Results for crystals that contain yttrium: Young's modulus, elastic constant C11, volume per atom and elastic constant C12

We calculated the Young's modulus, elastic constant C11, volume per atom and elastic constant C12 of 9 crystals that contain yttrium with PET-MAD-S 1.6. The runs were done in UPET 0.3.1. The table below collects the results.

| crystal | structure | Young's modulus (GPa) | C11 (GPa) | volume per atom (Å³) | C12 (GPa) |
|---|---|---|---|---|---|
| YSc2InN4 | I-4m2 | 305 | 330 | 12.6 | 102.0 |
| YSc2GaN4 | R3m | 267 | 363 | 11.6 | 124.1 |
| YB2C2 | P4/mbm | 261 | 452 | 10.4 | 212.7 |
| YPt2 | cubic Laves | 184 | 222 | 18.6 | 117.1 |
| YGaIn2O6 | R3 | 178 | 295 | 12.2 | 155.2 |
| YHfRu2 | P4/mmm | 158 | 301 | 18.3 | 64.7 |
| YAlIn2N4 | I-42m | 137 | 196 | 14.7 | 121.5 |
| YGa2InN4 | P3m1 | 102 | 229 | 14.1 | 93.1 |
| Y3GeF5 | P-62m | 62 | 114 | 17.6 | 55.3 |

- The volume per atom reaches its maximum of 18.6 Å³ for YPt2. Its minimum, 10.4 Å³, belongs to YB2C2.
- In most cases, the crystals with a larger volume per atom have a lower elastic constant C12.
- Compare YPt2 with YGa2InN4. The volume per atom is larger for YPt2 (18.6 Å³ against 14.1 Å³). The elastic constant C12 is higher for YPt2 (117.1 GPa against 93.1 GPa).
- The trend likewise fails for YAlIn2N4 and YSc2InN4. With 14.7 Å³ against 12.6 Å³, YAlIn2N4 has the larger volume per atom. The elastic constant C12 of YAlIn2N4 (121.5 GPa) is still higher than that of YSc2InN4 (102.0 GPa).
- We separate the 3 crystals that contain gallium from the rest. Their mean volume per atom is 12.6 Å³, against 15.4 Å³ for the others.